## Crystals that contain hafnium: longitudinal speed of sound and mean nearest-neighbour distance

Table contents: longitudinal speed of sound and mean nearest-neighbour distance of 8 crystals that contain hafnium, from rSCAN calculations performed with VASP.

\begin{tabular}{lrrr}
\hline
crystal & structure & longitudinal speed of sound (km/s) & mean nearest-neighbour distance (Å) \\
\hline
HfNF & half-Heusler & 5.90 & 2.2136 \\
HfPtGe & half-Heusler & 4.47 & 2.6537 \\
HfN & rock salt & 6.12 & 2.2535 \\
HfPbO3 & cubic perovskite & 5.52 & 2.2278 \\
HfPt & CsCl type & 3.76 & 2.8648 \\
HfSiC2 & P3m1 & 6.05 & 1.9434 \\
HfPtSi & half-Heusler & 4.79 & 2.6250 \\
HfRu & CsCl type & 5.06 & 2.7907 \\
\hline
\end{tabular}

HfN has the highest longitudinal speed of sound in the table (6.12 km/s), and HfPt has the lowest longitudinal speed of sound (3.76 km/s). A higher longitudinal speed of sound is mostly accompanied by a smaller mean nearest-neighbour distance. Compared with HfNF, HfN has a higher longitudinal speed of sound (6.12 km/s against 5.90 km/s), while its mean nearest-neighbour distance is larger (2.2535 Å against 2.2136 Å). Mean longitudinal speed of sound: 4.34 km/s for the 3 crystals that contain platinum, 5.73 km/s for the rest.